### Point defects in crystals that contain scandium compared by maximum atomic spin moment and maximum gap near the Fermi level

The table lists the maximum atomic spin moment and maximum gap near the Fermi level of 13 point defects in crystals that contain scandium, calculated with LDA in VASP.

| crystal | crystal structure | defect | max. spin moment of an atom (μB) | max. gap near the Fermi level (eV) |
|---|---|---|---|---|
| Y2Sc3N5 | C2/m | Sc vacancy (site 1 of 2), cell of 29 atoms | 0.105 | 0.37 |
| Sc2AlInN4 | P2/m | Mn-doped, −0.5% biaxial strain in the (001) plane, cell of 32 atoms | 1.992 | 0.65 |
| Sc2Al2InN5 | R3m | Zn-doped, cell of 40 atoms | 0.118 | 1.12 |
| LuScTiGeO6 | R3 | Hf-doped, cell of 40 atoms | 0.189 | 1.70 |
| ScAlN2 | P3m1 | Sc interstitial, cell of 37 atoms | 0.238 | 1.72 |
| ScZnInO4 | R3m | Sc vacancy, cell of 27 atoms | 0.366 | 1.82 |
| ScIn3O6 | R3 | Zn-doped, cell of 40 atoms | 0.097 | 2.23 |
| YScTa2O8 | P2 | Ta vacancy (site 2 of 2), cell of 23 atoms | 0.931 | 2.92 |
| ScAlGaInO6 | R3 | Zn-doped, cell of 40 atoms | 0.114 | 3.03 |
| ScZnAlO4 | R3m | Ti-doped, cell of 28 atoms | 0.715 | 3.11 |
| LuScO3 | P3m1 | Ti-doped, cell of 30 atoms | 0.724 | 3.17 |
| ScAlO3 | R3c | Sn-doped, cell of 40 atoms | 0.260 | 3.51 |
| Y3ScO6 | R3 | Ba-doped, cell of 30 atoms | 0.167 | 4.23 |

No clear link between maximum gap near the Fermi level and maximum atomic spin moment appears in these values. Mean maximum gap near the Fermi level: 2.86 eV for the 9 crystals that contain oxygen, 0.97 eV for the rest. Of all entries, Ba-doped Y3ScO6 has the largest maximum gap near the Fermi level, at 4.23 eV, while the Sc vacancy in Y2Sc3N5 has the smallest, at 0.37 eV.